# Calculated distance to the site's neighbours and change in volume per atom for point defects in crystals that contain arsenic

None of the numbers in this table were measured. They are the distance to the site's neighbours and change in volume per atom of 13 point defects in crystals that contain arsenic, computed with MACE-MPA-0+D3(BJ) in MACE.

| crystal | crystal structure | defect | mean distance to neighbours (Å) | change in volume (%) |
|---|---|---|---|---|
| AlInAsP | R3m | Pb-doped, cell of 28 atoms | 2.71 | 2.55 |
| Al4SbAs2P | P3m1 | Sn-doped, cell of 32 atoms | 2.62 | 2.54 |
| Ga2In3As3P2 | R3m | 16.7% Te | 2.84 | 2.44 |
| GaIn3As4 | R3m | Te-doped, cell of 32 atoms | 2.79 | 1.36 |
| As2Te3 | C2/m | Al-doped, cell of 30 atoms | 2.73 | 0.92 |
| KMg3ZnAsO3 | Amm2 | S-doped, cell of 36 atoms | 2.82 | 0.82 |
| Nb2AsP | Pc | Ta-doped, cell of 32 atoms | 2.55 | 0.02 |
| Ga3SbAsP | Imm2 | Al-doped, cell of 30 atoms | 2.50 | -0.02 |
| Al2In2AsP3 | Pm | Si-doped, cell of 32 atoms | 2.47 | -0.26 |
| VAsO5 | Pmn2_1 | Mo-doped, cell of 28 atoms | 1.92 | -0.45 |
| Ga6As5P | P3m1 | 20% Si | 2.43 | -0.54 |
| Ga4SbAsP2 | P3m1 | Se-doped, cell of 32 atoms | 2.56 | -1.18 |
| ScAsTeSe2 | R3m | P-doped, cell of 35 atoms | 2.43 | -1.82 |

Of all the crystals in the table, Ga2In3As3P2 with 16.7% Te has the largest distance to the site's neighbours, at 2.84 Å, and Mo-doped VAsO5 has the smallest, at 1.92 Å. There is a general tendency in the table for a larger distance to the site's neighbours to go along with a larger change in volume per atom. Compare S-doped KMg3ZnAsO3 and Sn-doped Al4SbAs2P: the distance to the site's neighbours is larger for S-doped KMg3ZnAsO3 (2.82 Å, against 2.62 Å), while the change in volume per atom is smaller (0.82 %, against 2.54 %). Another case of this kind involves Se-doped Ga4SbAsP2 and Si-doped Al2In2AsP3. With a larger distance to the site's neighbours of 2.56 Å against 2.47 Å for Si-doped Al2In2AsP3, Se-doped Ga4SbAsP2 might be expected to follow the tendency, yet its change in volume per atom of -1.18 % is smaller than the -0.26 % found for Si-doped Al2In2AsP3.